The outward shift of the neighbours and maximum shift of a host atom below are computed values. We got them with EAM in LAMMPS, for 8 point defects in crystals that contain aluminium.

```
crystal    crystal structure                                                       defect  mean outward shift of neighbours (Å)  max. shift of a host atom (Å)
Al5Co2Ni3               Cmmm  Ni-on-Al antisite (next to 6 Co and 2 Ni), cell of 40 atoms                                  0.10                          0.141
AlCo               CsCl type                          Co-on-Al antisite, cell of 32 atoms                                  0.04                          0.055
Al7Cu                   R-3m                          Al-on-Cu antisite, cell of 32 atoms                                  0.04                          0.090
AlNi               CsCl type                          Ni-on-Al antisite, cell of 32 atoms                                  0.02                          0.059
Al2CoNi               P4/mmm                                 Ni vacancy, cell of 31 atoms                                 -0.04                          0.041
ZrAl3                 I4/mmm                          Al-on-Zr antisite, cell of 36 atoms                                 -0.05                          0.060
Al2Ni              CdI2 type                                 Ni vacancy, cell of 26 atoms                                 -0.06                          0.067
Al3Ag                   C2/m         Al vacancy (next to 3 Ag and 9 Al), cell of 35 atoms                                 -0.06                          0.085
```

In this set of crystals, the outward shift of the neighbours and the maximum shift of a host atom don't show a clear connection. The maximum shift of a host atom runs from 0.041 Å for the Ni vacancy in Al2CoNi up to 0.141 Å for the Ni-on-Al antisite in Al5Co2Ni3.